# Calculated values: maximum zone-centre phonon frequency without LO shift, minimum optical phonon frequency and volume per atom of crystals of four elements

This table gives calculated maximum zone-centre phonon frequency without LO shift, minimum optical phonon frequency and volume per atom for 13 crystals of four elements. The calculations used MACE-MPA-0 and were run in MACE.

```
crystal,structure,"max. phonon at Γ, no LO shift (cm⁻¹)",min. optical phonon at Γ (cm⁻¹),volume per atom (Å³)
MgSnPbSe3,P3m1,237,47,26.346
BaLaZn2Ge2,P-6m2,184,64,25.727
ZrHfTi2S8,Amm2,322,38,19.225
CoNiSi2Bi2,R3m,254,47,18.591
Pd6SiGeSn,P-6,291,46,15.886
ZrSi3Ge2C2,Cm,689,72,15.024
Ti4In2NO,P-3m1,510,62,14.534
Ba2HfTiO6,P4mm,723,85,14.173
LaMgAlO4,Aem2,754,-91,13.609
Sr2MgOsO6,Fm-3m,774,-102,12.696
Ca2TiSnO6,I4/m,770,-144,12.240
Sc2Si3N4O3,P-42_1m,1055,-122,11.405
TiNbV2O8,Pm,719,-85,11.169
```

There is a general tendency for the maximum zone-centre phonon frequency without LO shift to be lower when the volume per atom is larger. Against this tendency, the maximum zone-centre phonon frequency without LO shift of Sr2MgOsO6 is higher than that of TiNbV2O8, 774 cm⁻¹ as opposed to 719 cm⁻¹, even though Sr2MgOsO6 has the larger volume per atom of the two (12.696 Å³ as opposed to 11.169 Å³). Taken as a group, the 7 crystals that contain oxygen average 758 cm⁻¹ in maximum zone-centre phonon frequency without LO shift. The others average 330 cm⁻¹. The phonon table reports imaginary frequencies as negative values, and any such value indicates that the structure is not stable in this form. Calculations of this kind do not show whether all of these crystals can be made, and some of them exist only on paper.